The table lists the electron affinity, band gap and ionisation energy of 7 films that contain selenium, as calculated with PBE+D3 in CP2K 2026.2. Before these calculations, the structures were relaxed with PBEsol.

\begin{tabular}{lrrrrr}
\hline
crystal & crystal structure & film & electron affinity (eV) & band gap (eV) & ionisation energy (eV) \\
\hline
Zn2Cd2TeSe3(010) & Cm & 4.2 Å & 3.358 & 2.462 & 5.82 \\
MgZnSe2(11-20) & – & 8 Å, Se at the surface & 3.713 & 2.292 & 6.00 \\
Mg2Zn2Se3O(11-20) & – & 8 Å, O at the surface & 3.748 & 1.673 & 5.42 \\
CdHgTeSe(11-20) & R3m & 4.5 Å & 3.589 & 1.653 & 5.24 \\
Hg2SeS(11-20) & P3m1 & 4.3 Å & 3.956 & 1.584 & 5.54 \\
Hg6Te5Se(010) & Cm & 6.8 Å & 4.070 & 0.780 & 4.85 \\
InCuSe2(110) & I-42d & 6.1 Å & 4.393 & 0.692 & 5.09 \\
\hline
\end{tabular}

As a general tendency, the band gap is smaller where the electron affinity is larger. An exception is found in MgZnSe2(11-20) and CdHgTeSe(11-20): although the electron affinity of MgZnSe2(11-20) is larger (3.713 eV against 3.589 eV), its band gap is larger than that of CdHgTeSe(11-20) (2.292 eV against 1.653 eV). Separating the 3 crystals that contain zinc from the rest gives a mean electron affinity of 3.606 eV for the former and 4.002 eV for the latter.